**Crystals that contain tantalum: calculated volume per atom and density**

For 17 crystals that contain tantalum, the table reports volume per atom and density as obtained from calculations with optB88-vdW. These calculations were carried out in VASP. The mean atomic mass is included for reference. It is obtained from the formula rather than computed.

| crystal | structure | mean atomic mass (u) | volume per atom (Å³) | density (g/cm³) |
|---|---|---|---|---|
| TaCrN2 | P4/mmm | 65 | 10.00 | 10.833 |
| TaVC2 | R-3m | 64 | 10.22 | 10.393 |
| TaWMoN3 | R3 | 84 | 10.52 | 13.227 |
| TaN | NiAs type | 97 | 10.79 | 15.007 |
| HfTaVC3 | C2/c | 74 | 11.00 | 11.232 |
| HfTaC2 | R-3m | 96 | 11.83 | 13.454 |
| TaCo2Ru | P4/mmm | 100 | 12.95 | 12.822 |
| TaN | zinc blende | 97 | 13.49 | 11.998 |
| TaC | zinc blende | 96 | 14.13 | 11.339 |
| TiTaSi4 | F222 | 57 | 14.61 | 6.461 |
| TaSi2 | P6_222 | 79 | 14.84 | 8.847 |
| TaZn2 | cubic Laves | 104 | 14.89 | 11.591 |
| TaW2Si3Ge3 | I4mm | 95 | 15.11 | 10.389 |
| Ta4CoP | P4/mcc | 136 | 15.70 | 14.347 |
| Ta3Ir | Pm-3n | 184 | 17.23 | 17.707 |
| Ta4PI | P4mm | 147 | 20.30 | 12.019 |
| TaGe | P6_3/mmc | 127 | 22.09 | 9.531 |

The data show a tendency for the mean atomic mass and the volume per atom to move together. A crystal with a higher mean atomic mass mostly has a larger volume per atom. One exception concerns TaN (NiAs type) and TiTaSi4. Of the two, TaN (NiAs type) has the higher mean atomic mass, at 97 u compared with 57 u. Its volume per atom of 10.79 Å³ is nevertheless smaller than the 14.61 Å³ found for TiTaSi4.

The 4 crystals that contain nitrogen have a mean volume per atom of 11.20 Å³. The remaining crystals average 14.99 Å³. Of the crystals listed, TaGe has the largest volume per atom, at 22.09 Å³. The smallest volume per atom belongs to TaCrN2, at 10.00 Å³.